What follows is a set of 19 crystals of space group P3m1, with the elastic constant C33 and Young's modulus of each worked out by calculation with PET-OMat-S in UPET.

```
crystal      C33 (GPa)  Young's modulus (GPa)
Zn4Cd4SeS7       109.5                   59.3
HfMoC            348.5                  218.1
Ge5Pb3            78.1                   48.5
Ta3Nb5C8         595.5                  256.9
ZrTiNbN3         389.7                  323.5
MgCdCo2O4        169.8                   70.2
Zn5FeTe6          85.4                   48.0
Al4GaIn7N12      298.2                  180.4
TiCo8Mo3         312.9                  252.0
ZnCdHgSe3         84.3                   47.0
MnCdTeSe          83.3                   22.2
Al6CoIr3         282.9                  180.9
AlGaBP3          228.2                  143.4
ScIn4SbAs5N       62.8                   26.4
Cd2HgTe2S         66.1                   37.5
MgHg5S6           82.4                   44.3
MnCo8Ni          295.2                  235.7
PtSnPb4C4        191.3                   52.9
Si4GeSn          147.4                  111.6
```

As a loose trend, the Young's modulus is higher in those crystals whose elastic constant C33 is higher. The trend is not without exceptions. The elastic constant C33 of ZnCdHgSe3 is higher than that of Ge5Pb3, 84.3 GPa compared with 78.1 GPa, but the Young's modulus of ZnCdHgSe3 is lower: 47.0 GPa against 48.5 GPa. The 3 crystals that contain carbon have a mean elastic constant C33 of 378.4 GPa, against 173.5 GPa for the rest. Of all the crystals here, Ta3Nb5C8 has the highest elastic constant C33, at 595.5 GPa, and ScIn4SbAs5N the lowest elastic constant C33, at 62.8 GPa.